Listing of defect formation energy and outward shift of the neighbours for point defects in crystals that contain oxygen

Below are 14 point defects in crystals that contain oxygen with their defect formation energy and outward shift of the neighbours, each calculated in MACE 0.3.16 using MACE-MPA-0.

```
crystal     crystal structure                                               defect  defect formation energy (eV)  mean outward shift of neighbours (Å)
TiNbO4                  I-4m2                         Nb vacancy, cell of 29 atoms                          2.25                                  0.14
NbAlO4                  I-4m2                  Al-on-Nb antisite, cell of 30 atoms                          2.39                                 -0.06
CsBe2BO3F2                R32                          B vacancy, cell of 35 atoms                         10.76                                  0.13
HfTi3O8                  C2/m    Hf-on-Ti antisite (site 1 of 2), cell of 36 atoms                         -1.50                                  0.08
MgZn7O8                    Pm            O vacancy (site 4 of 8), cell of 31 atoms                          4.40                                 -0.22
SrLi2Nb2O7               Cmcm            O vacancy (site 2 of 4), cell of 23 atoms                          5.09                                  0.08
MgAlGaO4                  R3m                  Al-on-Ga antisite, cell of 28 atoms                         -3.16                                 -0.06
LaCu7O12                 Im-3    La-on-Cu antisite (6-fold site), cell of 40 atoms                         -4.84                                  0.26
ScZnInO4                 Imma                  Zn-on-Sc antisite, cell of 28 atoms                          5.98                                  0.03
AlGa2InO6                  Cm  O vacancy (next to 2 Al and 1 Ga), cell of 29 atoms                          4.62                                  0.17
TiGeO4                   Cmmm  O vacancy (next to 1 Ge and 2 Ti), cell of 23 atoms                          4.47                                 -0.12
ZnO                  P4_2/mnm                          O vacancy, cell of 31 atoms                          1.11                                 -0.23
InAu7O4                  C2/m           Au vacancy (site 4 of 4), cell of 35 atoms                         -0.47                                 -0.08
MgO                  P4_2/mnm                         Mg vacancy, cell of 31 atoms                          7.42                                  0.21
```

Of all entries, the O vacancy in ZnO shows the smallest outward shift of the neighbours, -0.23 Å, and the La-on-Cu antisite in LaCu7O12 the largest outward shift of the neighbours, 0.26 Å. The defect formation energy and the outward shift of the neighbours show no clear relation here. Crystals that contain zinc (3 in the table) average -0.14 Å in outward shift of the neighbours, against 0.07 Å for the others. Each defect is neutral. Atoms removed or added are exchanged with the pure elements.